For 14 crystals with the half-Heusler structure, elastic constant C12, lattice parameter a and Drude plasma energy were calculated with PBEsol using the unnamed code. The results are listed below.

| crystal | C12 (GPa) | a (Å) | Drude plasma energy (eV) |
|---|---|---|---|
| VRuSi | 179.05 | 5.657 | 4.33 |
| NbRuSi | 170.62 | 5.855 | 4.88 |
| InNiSb | 65.47 | 6.186 | 5.28 |
| AlCuRh | 147.28 | 5.620 | 5.38 |
| CoPtSi | 143.53 | 5.450 | 6.00 |
| NiSnSb | 65.34 | 6.268 | 6.26 |
| MgAgSn | 51.84 | 6.447 | 6.68 |
| PtRhSi | 134.38 | 5.601 | 7.06 |
| InAuPd | 117.34 | 6.249 | 7.48 |
| AlGaAu | 93.60 | 6.022 | 7.83 |
| InAgAu | 87.82 | 6.370 | 8.06 |
| InCuAu | 100.35 | 6.170 | 8.24 |
| AlCuAu | 116.54 | 5.809 | 9.02 |
| AlCuAg | 93.18 | 5.831 | 9.20 |

At the top of the elastic constant C12 range is VRuSi with 179.05 GPa. At the bottom is MgAgSn with 51.84 GPa. Elastic constant C12 and lattice parameter a tend to move in opposite directions: where elastic constant C12 is higher, lattice parameter a is usually smaller. InAuPd and AlCuAg do not fit this pattern. Elastic constant C12 is higher for InAuPd (117.34 GPa against 93.18 GPa), while its lattice parameter a is larger (6.249 Å against 5.831 Å). The 4 crystals that contain silicon have a mean elastic constant C12 of 156.90 GPa. The others average 93.88 GPa.